Calculations with Stillinger-Weber in LAMMPS 22 Jul 2025 gave the outward shift of the neighbours and maximum shift of a host atom of 10 zinc vacancies in crystals that contain sulfur, which are listed here.

```
crystal     crystal structure                                                                             defect  mean outward shift of neighbours (Å)  max. shift of a host atom (Å)
Zn5Te2Se2S                R3m                                        Zn vacancy (next to 4 Te), cell of 29 atoms                                -0.369                           0.43
Zn6Se5S                    Cm                                         Zn vacancy (site 4 of 6), cell of 23 atoms                                -0.354                           0.38
Zn3HgS4                    Pm  Zn vacancy (site 3 of 3), +2% biaxial strain in the (010) plane, cell of 31 atoms                                -0.343                           0.35
Zn2Cd3S5                   Cm                                         Zn vacancy (site 2 of 2), cell of 29 atoms                                -0.332                           0.37
ZnS                    P6_3mc                                         Zn vacancy (site 2 of 3), cell of 35 atoms                                -0.324                           0.33
Zn6TeSe3S2               P3m1                                         Zn vacancy (site 5 of 6), cell of 35 atoms                                -0.208                           0.30
ZnCd2HgS4                P3m1                                                       Zn vacancy, cell of 31 atoms                                -0.199                           0.66
ZnCd2TeSeS               Pmm2                                Zn vacancy (next to 2 S and 2 Te), cell of 23 atoms                                -0.091                           0.30
Zn4Te2SeS                Amm2                                Zn vacancy (next to 2 S and 2 Te), cell of 31 atoms                                -0.034                           0.27
Zn2TeS                   P3m1                                Zn vacancy (next to 3 S and 1 Te), cell of 35 atoms                                 0.159                           0.24
```

Where the outward shift of the neighbours is larger, the maximum shift of a host atom is usually smaller. The tendency does not hold for the Zn vacancy in ZnCd2HgS4 and the Zn vacancy in Zn3HgS4. The outward shift of the neighbours of the Zn vacancy in ZnCd2HgS4 is larger, -0.199 Å against -0.343 Å, but its maximum shift of a host atom, 0.66 Å, is larger than that of the Zn vacancy in Zn3HgS4, 0.35 Å. Of the crystals listed, the Zn vacancy in Zn2TeS has the largest outward shift of the neighbours (0.159 Å) and the Zn vacancy in Zn5Te2Se2S the smallest outward shift of the neighbours (-0.369 Å). Averaged over the 5 crystals that contain tellurium, the outward shift of the neighbours is -0.109 Å, against -0.310 Å for the rest.